Calculated quantities: minimum direct gap and mean nearest-neighbour distance. Set: 11 crystals that contain silicon. Method: PBE. Program: SIESTA.

| crystal | structure | minimum direct gap (eV) | mean nearest-neighbour distance (Å) |
|---|---|---|---|
| SiSn | zinc blende | 0.4 | 2.6398 |
| RuSi | P2_13 | 0.3 | 2.4021 |
| Si3Ge | P3m1 | 0.6 | 2.3959 |
| BaAlSiH | P3m1 | 1.2 | 2.1600 |
| Na2SiO3 | Cmc2_1 | 4.2 | 1.8688 |
| Hf2SiSnO8 | I-4m2 | 3.1 | 1.8673 |
| MgGa2SiO6 | P-6m2 | 0.5 | 1.8498 |
| Li2TiSiO5 | P4/nmm | 3.5 | 1.7641 |
| ZrHfSi2O8 | I-4m2 | 4.9 | 1.7285 |
| SiCO4 | P6_3 | 6.3 | 1.4284 |
| SiCO4 | F-43m | 5.9 | 1.4186 |

Mean nearest-neighbour distance ranges from 1.4186 Å for SiCO4 (F-43m) to 2.6398 Å for SiSn. A larger minimum direct gap is mostly accompanied by a smaller mean nearest-neighbour distance. The tendency does not hold for BaAlSiH compared with MgGa2SiO6. Although the minimum direct gap of BaAlSiH is larger (1.2 eV against 0.5 eV), its mean nearest-neighbour distance, 2.1600 Å, is larger than the 1.8498 Å of MgGa2SiO6.